## Volume per atom, Poisson's ratio, longitudinal speed of sound and elastic constant C44 of crystals that contain thorium

The volume per atom, Poisson's ratio, longitudinal speed of sound and elastic constant C44 of 10 crystals that contain thorium fill the table below. None of these numbers is measured. UPET computes them all with PET-OMat-S.

```
crystal,structure,volume per atom (Å³),Poisson's ratio,longitudinal speed of sound (km/s),C44 (GPa)
ThBiTe,P4/nmm,31.5,0.316,3.2,24.8
ThFe2,cubic Laves,16.7,0.411,2.8,16.0
ThIrPb,P-62m,23.9,0.320,3.6,58.2
ThRu3Si2,P6/mmm,16.6,0.275,5.8,102.2
Th3Na,Cu3Au type,32.1,0.286,2.8,30.1
ThAg2,P6/mmm,23.2,0.337,3.4,26.5
Th2Cu,I4/mcm,25.7,0.376,2.8,24.8
ThBi,CsCl type,30.7,0.367,2.9,26.4
ThAl8Cu4,I4/mmm,15.7,0.276,5.5,51.5
ThCoSn,P-62m,21.2,0.306,4.0,60.2
```

No crystal here has a Poisson's ratio above that of ThFe2, 0.411, and none falls below that of ThRu3Si2, 0.275. Where the Poisson's ratio is higher, the elastic constant C44 tends to be lower. Compare ThIrPb with Th3Na. The Poisson's ratio is higher for ThIrPb, 0.320 against 0.286, and still the elastic constant C44 of ThIrPb is higher: 58.2 GPa against 30.1 GPa.